## Calculated band gap, effective hole mass and formation energy for crystals of two elements

This table holds band gap, effective hole mass and formation energy of 16 crystals of two elements. Each value is an r2SCAN result from VASP 6.6.1.

<table>
<tr><th>crystal</th><th>structure</th><th>band gap (eV)</th><th>hole mass (mₑ)</th><th>formation energy (eV/atom)</th></tr>
<tr><td>ZrO2</td><td>Pca2_1</td><td>4.4</td><td>1.93</td><td>-3.787</td></tr>
<tr><td>ZnO</td><td>wurtzite</td><td>1.2</td><td>0.56</td><td>-1.661</td></tr>
<tr><td>Na2Se</td><td>antifluorite</td><td>2.7</td><td>0.89</td><td>-1.274</td></tr>
<tr><td>SnC7</td><td>P-43m</td><td>1.6</td><td>0.35</td><td>1.347</td></tr>
<tr><td>Y2O3</td><td>P2_1/m</td><td>3.3</td><td>1.24</td><td>-3.862</td></tr>
<tr><td>Si7Ge3</td><td>Imm2</td><td>0.7</td><td>0.18</td><td>0.011</td></tr>
<tr><td>Au3N</td><td>ReO3 type</td><td>0.4</td><td>0.20</td><td>0.808</td></tr>
<tr><td>CdSe</td><td>wurtzite</td><td>1.1</td><td>0.28</td><td>-0.752</td></tr>
<tr><td>PtP2</td><td>Pa-3</td><td>1.3</td><td>0.22</td><td>-0.796</td></tr>
<tr><td>WS3</td><td>P4/ncc</td><td>1.1</td><td>1.01</td><td>-0.407</td></tr>
<tr><td>Si5Sn</td><td>I-4m2</td><td>0.5</td><td>0.19</td><td>0.099</td></tr>
<tr><td>Ca3P4</td><td>Fdd2</td><td>1.1</td><td>1.31</td><td>-1.122</td></tr>
<tr><td>PdP2</td><td>C2/c</td><td>0.6</td><td>0.89</td><td>-0.504</td></tr>
<tr><td>SiGe11</td><td>P3m1</td><td>0.5</td><td>0.07</td><td>0.004</td></tr>
<tr><td>SiC</td><td>zinc blende</td><td>1.7</td><td>0.48</td><td>-0.362</td></tr>
<tr><td>CuI</td><td>zinc blende</td><td>1.7</td><td>0.48</td><td>-0.325</td></tr>
</table>

The effective hole mass ranges from 0.07 mₑ for SiGe11 to 1.93 mₑ for ZrO2. Formation energy and effective hole mass tend to move in opposite directions. A higher formation energy usually comes with a smaller effective hole mass. Against the trend, SnC7 has a higher formation energy than SiGe11, 1.347 eV/atom against 0.004 eV/atom, and an effective hole mass that is larger, 0.35 mₑ against 0.07 mₑ. Mean effective hole mass: 1.24 mₑ for the 3 crystals that contain oxygen, 0.50 mₑ for the others.